## Point defects in crystals that contain tin: defect formation energy and gap between filled and empty levels

Below are calculated defect formation energy and gap between filled and empty levels for 12 point defects in crystals that contain tin. The values come from PBEsol calculations run in GPAW 26.7.0.

| crystal | crystal structure | defect | defect formation energy (eV) | gap between filled and empty levels (eV) |
|---|---|---|---|---|
| Si4SnC5 | P3m1 | C interstitial, cell of 31 atoms | 5.4 | 0.044 |
| Si2Ge3Sn | Cm | Sn interstitial, cell of 37 atoms | 3.3 | 0.000 |
| Si5Ge6Sn | P3m1 | Ge vacancy (site 5 of 6), cell of 35 atoms | 2.7 | 0.000 |
| SrSn2As2 | R-3m | Sn interstitial, +1.6% biaxial strain in the (0001) plane, cell of 36 atoms | 2.6 | 0.067 |
| SiGeSn2O8 | Cmm2 | O interstitial, cell of 49 atoms | 2.5 | 1.600 |
| SiGeSnN4 | Pm | Ge-on-Si antisite (site 1 of 2), cell of 28 atoms | 2.0 | 1.548 |
| SiGeSn2 | P-4m2 | Ge vacancy, +0.5% biaxial strain in the (001) plane, cell of 31 atoms | 1.9 | 0.000 |
| Si7GeSn4 | Pm | H interstitial, cell of 25 atoms | 1.0 | 0.000 |
| Si12Ge3Sn | Cm | Ge-on-Si antisite (site 5 of 12), cell of 32 atoms | 0.0 | 0.153 |
| Si6GeSn | P-42m | Si-on-Ge antisite, cell of 32 atoms | 0.0 | 0.060 |
| SnPbTe2 | Cmmm | Pb-on-Sn antisite, −1% biaxial strain in the (110) plane, cell of 32 atoms | -0.2 | 0.033 |
| Si7Sn | Amm2 | Si-on-Sn antisite, cell of 32 atoms | -0.7 | 0.303 |

The defect formation energy does not follow the gap between filled and empty levels in any clear way. The C interstitial in Si4SnC5 marks the upper end of the defect formation energy range with 5.4 eV, and the Si-on-Sn antisite in Si7Sn the lower end with -0.7 eV. Defect energies are for neutral defects, with atoms exchanged against the pure elements.